For 14 crystals of three elements, the mean nearest-neighbour distance, formation energy, degree of spin polarisation near the Fermi level and density were calculated with PBE using VASP 6.6.1, and the results are collected in the table.

| crystal | mean nearest-neighbour distance (Å) | formation energy (eV/atom) | degree of spin polarisation (%) | density (g/cm³) |
|---|---|---|---|---|
| MnZnBe4 (F-43m) | 2.2657 | -0.0565 | 60.63 | 4.55 |
| NbVTe5 (Amm2) | 2.6936 | -0.0643 | 34.40 | 5.28 |
| FeCoB2 (P2_1/m) | 1.9587 | -0.3681 | 67.03 | 7.21 |
| AlNi6Si (P4/mmm) | 2.4735 | -0.4486 | 35.61 | 7.64 |
| MnFe2Co2 (C2/m) | 2.4551 | 0.0245 | 7.90 | 8.10 |
| TaRuO4 (Cmmm) | 2.0109 | -1.9100 | 49.51 | 8.30 |
| Gd2AgGe2 (P4/mbm) | 2.7837 | -0.7051 | 15.71 | 8.37 |
| MnInNi2 (Heusler) | 2.6249 | -0.0990 | 34.49 | 8.56 |
| CoNiCu2 (Pmm2) | 2.4847 | 0.0539 | 55.32 | 8.91 |
| Mn3Cr3Bi2 (P-6m2) | 2.4905 | 0.4511 | 19.68 | 9.73 |
| Fe2Ag3Pd3 (P4mm) | 2.7359 | 0.1099 | 72.03 | 9.98 |
| MnFePt2 (P4/mmm) | 2.6945 | -0.2709 | 35.70 | 14.35 |
| FeCoPt2 (Pmmm) | 2.6757 | -0.1640 | 59.80 | 15.22 |
| FeNiIr2 (P4/mmm) | 2.6149 | -0.0279 | 12.07 | 15.95 |

No clear connection between the mean nearest-neighbour distance and the degree of spin polarisation near the Fermi level was found in this set. With a mean nearest-neighbour distance of 2.4551 Å for MnFe2Co2 and 2.4847 Å for CoNiCu2, the two crystals were close in mean nearest-neighbour distance, yet their degree of spin polarisation near the Fermi level came out clearly apart, at 7.90 % and 55.32 %.